## Calculated c-axis product of resistivity and mean free path, density of states near the Fermi level and c-axis Drude plasma energy for crystals of space group P-6m2 that contain carbon

The table lists c-axis product of resistivity and mean free path, density of states near the Fermi level and c-axis Drude plasma energy for 6 crystals of space group P-6m2 that contain carbon. I calculated every value with PBEsol, running the unnamed code.

| crystal | c-axis product of resistivity and mean free path (×10⁻¹⁶ Ω m²) | DOS within 0.2 eV of the Fermi level (states/eV per atom) | c-axis Drude plasma energy (eV) |
|---|---|---|---|
| TiTaC2 | 7.48 | 0.287 | 6.6 |
| TaW2CN2 | 12.79 | 0.299 | 4.7 |
| ZrMoC2 | 16.56 | 0.196 | 4.0 |
| TiNb2CN2 | 12.33 | 0.674 | 3.8 |
| TiTa2CN2 | 13.80 | 0.686 | 3.5 |
| TiV2CN2 | 19.47 | 0.732 | 2.5 |

On the whole, the density of states near the Fermi level falls as the c-axis Drude plasma energy rises in this table. Against this, TiTaC2 has a higher c-axis Drude plasma energy than ZrMoC2 (6.6 eV against 4.0 eV), while its density of states near the Fermi level is higher: 0.287 states/eV per atom against 0.196 states/eV per atom.